### Calculated maximum gap near the Fermi level and maximum atomic spin moment of point defects in crystals that contain oxygen

For 7 point defects in crystals that contain oxygen, the maximum gap near the Fermi level and maximum atomic spin moment given below were calculated with optB88-vdW, using SIESTA. These calculations used structures relaxed in advance with PBEsol.

| crystal | crystal structure | defect | max. gap near the Fermi level (eV) | max. spin moment of an atom (μB) |
|---|---|---|---|---|
| NbGa2SbO8 | Cm | Ga vacancy (site 2 of 2), cell of 35 atoms | 1.97 | 0.93 |
| YNbO4 | P2/c | Nb vacancy, cell of 23 atoms | 2.13 | 0.91 |
| SrTiO3 | cubic perovskite | N-doped, cell of 40 atoms | 1.25 | 0.60 |
| La3YO6 | Pm | 16.7% F | 3.43 | 0.42 |
| BaNiO3 | P6_3mc | Au-doped, cell of 30 atoms | 0.95 | 0.32 |
| Sc2ZnSiO6 | P2_1/c | Si-on-Zn antisite, cell of 40 atoms | 4.36 | 0.24 |
| Mg4ZnO5 | R-3m | Au-doped, cell of 40 atoms | 0.85 | 0.47 |

The Si-on-Zn antisite in Sc2ZnSiO6 has the largest maximum gap near the Fermi level in the table, 4.36 eV. The smallest value, 0.85 eV, belongs to Au-doped Mg4ZnO5. Among the crystals listed, the maximum gap near the Fermi level gives no clear indication of the maximum atomic spin moment.